**Calculated distance to the site's neighbours, change in volume per atom and substitution energy of antimony-doped crystals that contain phosphorus**

We calculated distance to the site's neighbours, change in volume per atom and substitution energy for 13 antimony-doped crystals that contain phosphorus with MACE-MPA-0. MACE 0.3.16 was used for all runs. The results are listed below.

```
crystal     crystal structure                      defect  mean distance to neighbours (Å)  change in volume (%)  substitution energy (eV)
NaPN2                   I-42d  Sb-doped, cell of 32 atoms                            1.981                  6.09                      3.92
LaOs4P12                 Im-3  Sb-doped, cell of 34 atoms                            2.534                  2.09                      1.60
Ga4PN3                  P-43m  Sb-doped, cell of 32 atoms                            2.561                  5.65                      1.82
LaRu2P2                I4/mmm  Sb-doped, cell of 25 atoms                            2.612                  2.42                      1.33
Al5As2P3                  R3m  Sb-doped, cell of 30 atoms                            2.619                  1.44                      0.99
Cu3PSe4                 I-42m  Sb-doped, cell of 40 atoms                            2.628                  2.30                     -0.10
Al2GaIn2P5                R3m  Sb-doped, cell of 30 atoms                            2.639                  2.18                      0.63
CdSnP2                    R3m  Sb-doped, cell of 28 atoms                            2.645                  0.42                      0.65
AlGaInP3                 Imm2  Sb-doped, cell of 30 atoms                            2.691                  2.03                      0.91
ZrNiP2                 P4/nmm  Sb-doped, cell of 32 atoms                            2.765                  2.31                      1.32
In6As5P                  P3m1  Sb-doped, cell of 48 atoms                            2.801                  0.82                      0.43
Pd5SnP                 P4/mmm  Sb-doped, cell of 28 atoms                            2.880                  0.18                      0.52
InP                 rock salt  Sb-doped, cell of 32 atoms                            2.925                  2.19                      0.33
```

For Sb-doped InP the distance to the site's neighbours is 2.925 Å, the largest value here. For Sb-doped NaPN2 it is 1.981 Å, the smallest value. The distance to the site's neighbours and the substitution energy tend to move in opposite directions in this table. An exception: Sb-doped ZrNiP2 has a larger distance to the site's neighbours than Sb-doped Cu3PSe4 (2.765 Å against 2.628 Å), yet its substitution energy of 1.32 eV is higher than the -0.10 eV of Sb-doped Cu3PSe4.

Only neutral defects are considered. The reference for exchanged atoms is the pure elements.